The table holds calculated maximum gap near the Fermi level and distance to the site's neighbours. It covers 9 point defects in crystals that contain zinc. The calculations used PBEsol in VASP 6.6.1.

```
crystal    crystal structure                                                             defect  max. gap near the Fermi level (eV)  mean distance to neighbours (Å)
Zn3CdSeS3                R3m                                                           16.7% Au                                 0.8                             2.46
TiZnCdSe4                I-4  In-doped, −3% biaxial strain in the (001) plane, cell of 35 atoms                                 0.7                             2.60
MgZnAl4O8              F-43m                                                            12.5% N                                 3.3                             1.96
RbZnF3      cubic perovskite                                         Al-doped, cell of 40 atoms                                 3.4                             1.84
Mg3Zn5O8                  Pm                                         La-doped, cell of 32 atoms                                 1.5                             2.26
Mg3ZnO4                Pm-3m                                         Al-doped, cell of 64 atoms                                 2.1                             1.95
Mg3Zn2O5                C2/m                                         Al-doped, cell of 30 atoms                                 2.5                             1.98
ZnCdSeS                 Pmm2                                          P-doped, cell of 32 atoms                                 0.9                             2.39
MgZnO2                  C2/m                                          H-doped, cell of 36 atoms                                 2.3                             2.22
```

Al-doped RbZnF3 has the largest maximum gap near the Fermi level in the table, 3.4 eV. In-doped TiZnCdSe4 has the smallest maximum gap near the Fermi level, 0.7 eV. There is a negative tendency. Where the distance to the site's neighbours is larger, the maximum gap near the Fermi level is mostly smaller. Not every pair fits. For Al-doped Mg3Zn2O5 the distance to the site's neighbours is 1.98 Å and the maximum gap near the Fermi level is 2.5 eV. For Al-doped Mg3ZnO4 they are 1.95 Å and 2.1 eV. The maximum gap near the Fermi level of Al-doped Mg3Zn2O5 is larger, although its distance to the site's neighbours is larger. Crystals that contain selenium: 3 entries, mean maximum gap near the Fermi level 0.8 eV. All others: mean maximum gap near the Fermi level 2.5 eV.